The density of states near the Fermi level and Fermi velocity were calculated for 11 crystals of space group R3m. The method is LDA. The program is GPAW. Before these calculations, the structures were relaxed with PBEsol. Note on the mean atomic mass: it is taken from the formula. It was not calculated.

\begin{tabular}{lrrr}
\hline
crystal & DOS within 0.2 eV of the Fermi level (states/eV per atom) & mean atomic mass (u) & mean Fermi velocity (×10⁵ m/s) \\
\hline
HfTaCN & 0.29 & 96.36 & 7.738 \\
GeSnPb2 & 0.21 & 151.44 & 6.800 \\
HgPbTeSe & 0.29 & 153.59 & 5.909 \\
WMoC & 0.49 & 97.27 & 5.785 \\
InAgTeS & 0.40 & 95.59 & 5.287 \\
GaSbP2 & 0.16 & 63.36 & 4.780 \\
TaSiC2 & 0.39 & 58.26 & 3.703 \\
NbSiC2 & 0.46 & 36.25 & 3.405 \\
MnFeSeS & 0.64 & 55.45 & 2.795 \\
VSiC2 & 0.53 & 25.76 & 2.590 \\
KTiPI & 0.66 & 61.21 & 1.115 \\
\hline
\end{tabular}

The Fermi velocity is highest for HfTaCN (7.738 ×10⁵ m/s) and lowest for KTiPI (1.115 ×10⁵ m/s). Crystals with a higher Fermi velocity mostly have a higher mean atomic mass.

Compare NbSiC2 and KTiPI. NbSiC2 has a higher Fermi velocity, 3.405 ×10⁵ m/s against 1.115 ×10⁵ m/s. Yet its mean atomic mass is lower, 36.25 u against 61.21 u. Mean Fermi velocity of the 3 crystals that contain silicon: 3.233 ×10⁵ m/s. Mean Fermi velocity of the others: 5.026 ×10⁵ m/s. Consider VSiC2 2.590 ×10⁵ m/s, NbSiC2 3.405 ×10⁵ m/s, TaSiC2 3.703 ×10⁵ m/s. One element goes down a group from each crystal to the next. The Fermi velocity rises every time.